Crystals of the CsCl type: density of states near the Fermi level, lattice parameter a and density from calculation

Listed here are 15 crystals of the CsCl type together with their density of states near the Fermi level, lattice parameter a and density, which were obtained from PBEsol calculations in VASP 6.6.1. The mean atomic mass is not a calculated result but follows directly from the chemical formula.

| crystal | DOS within 0.2 eV of the Fermi level (states/eV per atom) | mean atomic mass (u) | a (Å) | density (g/cm³) |
|---|---|---|---|---|
| ScV | 1.197 | 47.95 | 3.34 | 4.3 |
| AlSb | 0.519 | 74.37 | 3.51 | 5.7 |
| MgTl | 0.378 | 114.34 | 3.62 | 8.0 |
| GaAg | 0.362 | 88.80 | 3.24 | 8.7 |
| CdO | 0.318 | 64.20 | 2.89 | 8.8 |
| InAg | 0.385 | 111.34 | 3.43 | 9.2 |
| TmCd | 4.231 | 140.67 | 3.70 | 9.2 |
| MgTa | 1.000 | 102.63 | 3.31 | 9.4 |
| InNi | 0.453 | 86.76 | 3.10 | 9.7 |
| InPd | 0.350 | 110.62 | 3.25 | 10.7 |
| TiW | 1.615 | 115.85 | 3.14 | 12.4 |
| TiIr | 1.708 | 120.04 | 3.08 | 13.6 |
| InPt | 0.371 | 154.95 | 3.27 | 14.7 |
| InIr | 0.597 | 153.52 | 3.21 | 15.4 |
| CoW | 1.828 | 121.39 | 2.96 | 15.5 |

Moving to entries with a higher mean atomic mass, one usually finds that the density is higher as well. An exception is MgTl: its mean atomic mass (114.34 u) is higher than that of InNi (86.76 u), yet its density, 8.0 g/cm³, is lower than that of InNi (9.7 g/cm³). The volume per atom explains why MgTl is less dense than InNi even though its atoms are heavier. At 23.73 Å³ against 14.91 Å³, the larger room per atom in MgTl lowers its density below that of InNi.